Calculated lattice parameter a and Young's modulus for crystals of space group P-3m1 that contain iodine

Recorded below are the lattice parameter a and Young's modulus of 9 crystals of space group P-3m1 that contain iodine. Every value was calculated with MACE-MPA-0 using MACE 0.3.16.

| crystal | a (Å) | Young's modulus (GPa) |
|---|---|---|
| Rb3I2Br | 5.1543 | 12.8 |
| CsKI2 | 5.1733 | 13.4 |
| CsNaI2 | 4.9490 | 13.4 |
| K3IBr2 | 4.8642 | 16.1 |
| K3I2Cl | 4.8776 | 17.3 |
| Na2AgI3 | 4.5254 | 20.3 |
| Ag3IBr2 | 4.2262 | 24.0 |
| Ag3I2Br | 4.2974 | 24.0 |
| Y3C2I | 3.7594 | 106.9 |

The lattice parameter a and the Young's modulus broadly run against each other: crystals whose lattice parameter a is larger mostly have a lower Young's modulus. CsKI2 and Rb3I2Br do not fit the pattern. With 5.1733 Å, CsKI2 has a larger lattice parameter a than Rb3I2Br with 5.1543 Å, yet the Young's modulus of CsKI2 (13.4 GPa) is higher than that of Rb3I2Br (12.8 GPa). Y3C2I shows the highest Young's modulus in the table (106.9 GPa), Rb3I2Br the lowest (12.8 GPa).